Calculated with PBE in CP2K, the mean nearest-neighbour distance and density of states near the Fermi level of 7 crystals of space group P4/mmm that contain iridium are collected in the table below.

| crystal | mean nearest-neighbour distance (Å) | DOS within 0.2 eV of the Fermi level (states/eV per atom) |
|---|---|---|
| TiIrSi2 | 2.66 | 0.52 |
| CuIr | 2.67 | 1.55 |
| MnIr | 2.62 | 1.02 |
| Ti4Cu3Ir | 2.67 | 1.20 |
| IrWO6 | 1.89 | 0.39 |
| LaIn5Ir | 2.97 | 0.33 |
| AgIr3 | 2.70 | 0.78 |

Among these crystals, CuIr has the highest density of states near the Fermi level, at 1.55 states/eV per atom, while LaIn5Ir has the lowest, at 0.33 states/eV per atom. Across this set, the mean nearest-neighbour distance does not follow the density of states near the Fermi level in any clear way.